### Table of volume per atom and Debye temperature for crystals that contain silver

We calculated the volume per atom and Debye temperature of 19 crystals that contain silver with GFN1-xTB in tblite. The results are collected in the table.

```
crystal     structure  volume per atom (Å³)  elastic Debye temperature (K)
AgW3S3         P6_3/m                16.946                          213.4
Cu3AgBr4        Pm-3m                21.357                          205.7
AgCl        rock salt                21.717                          154.9
Cu3AgCl4        P-43m                22.262                          188.4
Ag4BrCl3        Pm-3m                22.623                          146.7
Ag3BrCl2         Immm                22.852                          135.9
Ag2BrCl        P4/mmm                23.519                          144.6
CuAg3Br4        Pm-3m                23.927                          159.8
Ag4Br3Cl        Pm-3m                24.371                          147.2
LiAg3Cl4        P-43m                24.625                          132.0
AgBr        rock salt                25.133                          152.2
Ag2ICl           R-3m                25.213                          161.5
Cu3AgBr4        P-43m                26.087                          154.3
Ag3AuCl4        P-43m                27.742                          117.0
Ag4BrCl3        P-43m                28.651                          121.7
CuAg3Br4        P-43m                29.640                          125.0
Ag4Br3Cl        P-43m                30.644                          113.4
AgBr      zinc blende                31.627                          114.0
CuAgHgI4         P222                36.300                          122.9
```

In general, the Debye temperature is lower where the volume per atom is larger. Ag2ICl and Ag4BrCl3 (Pm-3m) run against this tendency. The volume per atom is 25.213 Å³ for Ag2ICl and 22.623 Å³ for Ag4BrCl3 (Pm-3m), but the Debye temperature of Ag2ICl, 161.5 K, is higher than that of Ag4BrCl3 (Pm-3m), 146.7 K.

In this set, Ag4Br3Cl (P-43m) has the lowest Debye temperature, 113.4 K, and AgW3S3 the highest, 213.4 K. Cu3AgBr4 (Pm-3m) and AgCl have almost the same volume per atom (21.357 Å³ and 21.717 Å³) but clearly different Debye temperature (205.7 K and 154.9 K).